For 14 crystals of four elements we calculated the effective electron mass and minimum direct gap with vdW-DF, using SIESTA, and the results are collected in the following table. Before these calculations, the structures were relaxed with a different method, PBE. The column with the mean atomic mass needs no calculation, since the formula fixes it.

| crystal | mean atomic mass (u) | electron mass (mₑ) | minimum direct gap (eV) |
|---|---|---|---|
| SnPb4SeS4 (I4mm) | 115 | 0.24 | 0.5 |
| NaAgGeO3 (Pmm2) | 42 | 0.33 | 0.8 |
| CuAgHgI4 (P222) | 126 | 0.22 | 0.8 |
| Li2SbH2Cl (Pm) | 29 | 0.10 | 0.8 |
| Y4MgZnSe8 (F-43m) | 77 | 0.25 | 0.9 |
| YSc2InN4 (I-4m2) | 44 | 0.34 | 0.9 |
| Sc2AlIn3N6 (P2/m) | 45 | 0.12 | 1.0 |
| Sr2ZrPbO6 (Amm2) | 57 | 0.26 | 1.0 |
| AlInCdO4 (Imma) | 45 | 0.22 | 1.6 |
| LiTa2AgO6 (Cmmm) | 57 | 0.43 | 1.7 |
| YScBi2O6 (P3m1) | 65 | 0.48 | 2.1 |
| Li2H2NCl (Pm) | 11 | 0.40 | 3.1 |
| LiTa2HO6 (R3) | 47 | 1.51 | 3.7 |
| La2YScO6 (P3m1) | 51 | 1.43 | 3.7 |

The effective electron mass and the minimum direct gap mostly rise together here. Not every pair fits. NaAgGeO3 has an effective electron mass of 0.33 mₑ and Sc2AlIn3N6 one of 0.12 mₑ, so the effective electron mass of NaAgGeO3 is larger, but the minimum direct gap of NaAgGeO3 is smaller: 0.8 eV, compared with 1.0 eV for Sc2AlIn3N6.

Not every crystal in this set is necessarily one that can be made. Calculations like these do not settle that question, and some of the entries exist only on paper.